We start from a table of 12 films with (100) faces that contain oxygen. For each one it gives the band gap, electron affinity and ionisation energy, as calculated with revPBE in SIESTA. The crystal structures used here had been relaxed beforehand with PBEsol.

```
crystal,crystal structure,film,band gap (eV),electron affinity (eV),ionisation energy (eV)
ZrTiO4(100),C2/m,15.2 Å,1.9,3.59,5.521
HfSiO4(100),Pmn2_1,8.9 Å,3.2,2.13,5.371
HfO2(100),P4_2/nmc,5.3 Å,2.7,1.56,4.314
ZrO2(100),P2_1/c,5.1 Å,3.4,3.59,6.996
InHO2(100),Pmn2_1,9.9 Å,1.8,4.47,6.269
Sr2HfSnO6(100),I4/m,11.4 Å,2.8,2.81,5.607
Mg2CdO3(100),C2/m,6.6 Å,1.8,2.61,4.410
BaScIO2(100),Cmcm,6.0 Å,2.6,3.04,5.588
Zr2SeO3(100),–,"10 Å, Se at the surface",0.7,4.86,5.598
Ga2O3(100),C2/m,11.9 Å,2.3,4.54,6.859
Zr2SO3(100),–,"10 Å, S at the surface",1.4,4.98,6.403
TiWO4(100),Imm2,8.0 Å,0.2,2.94,3.140
```

On the whole, a larger electron affinity goes with a higher ionisation energy in this table. A case that runs against it is Zr2SeO3(100), whose electron affinity of 4.86 eV exceeds the 3.59 eV of ZrO2(100), while its ionisation energy of 5.598 eV is lower than the value for ZrO2(100), 6.996 eV. The trend also fails for ZrTiO4(100) and Sr2HfSnO6(100): ZrTiO4(100) has the larger electron affinity of the two (3.59 eV against 2.81 eV), but its ionisation energy is lower, 5.521 eV compared with 5.607 eV for Sr2HfSnO6(100). Of the crystals in the table, Zr2SO3(100) has the largest electron affinity, 4.98 eV, and HfO2(100) the smallest, 1.56 eV.